# Crystals of 5 elements: density and volume per atom

The table lists the density and volume per atom of 10 crystals of 5 elements, calculated with PET-MAD-S 1.6 in UPET. No calculation is needed for the mean atomic mass, since the formula determines it.

| crystal | structure | density (g/cm³) | mean atomic mass (u) | volume per atom (Å³) |
|---|---|---|---|---|
| Y3ScAl4In4N12 | P3m1 | 6.29 | 43.62 | 11.5 |
| TaNbW2S7O | Cm | 6.68 | 73.50 | 18.3 |
| Ti2Ta2NbVSi12 | C2 | 6.25 | 52.14 | 13.9 |
| TaNbVWO8 | Imm2 | 7.98 | 53.05 | 11.0 |
| AlGaInBSb4 | Cm | 5.35 | 88.67 | 27.5 |
| Hf2TiTaNbC5 | Imm2 | 10.71 | 73.88 | 11.5 |
| Ga4In6SbAs3P6 | Pm | 4.95 | 75.01 | 25.2 |
| MgZnCdHgSe4 | Aem2 | 5.57 | 89.82 | 26.8 |
| Na3LiAgBr2Cl3 | Imm2 | 3.32 | 44.99 | 22.5 |
| CsRbSn2Pb2O7 | P3 | 5.68 | 75.55 | 22.1 |

Crystals with a larger volume per atom mostly have a lower density. AlGaInBSb4 and Na3LiAgBr2Cl3 run counter to this tendency. The volume per atom of AlGaInBSb4 (27.5 Å³) exceeds that of Na3LiAgBr2Cl3 (22.5 Å³), whereas the density of AlGaInBSb4 (5.35 g/cm³) is higher than that of Na3LiAgBr2Cl3 (3.32 g/cm³). Although AlGaInBSb4 has the larger volume per atom, it is the denser of the two. Its atoms are heavier on average, 88.67 u against 44.99 u for Na3LiAgBr2Cl3.

Whether all of these crystals can be made is not shown by such calculations. Some exist only on paper.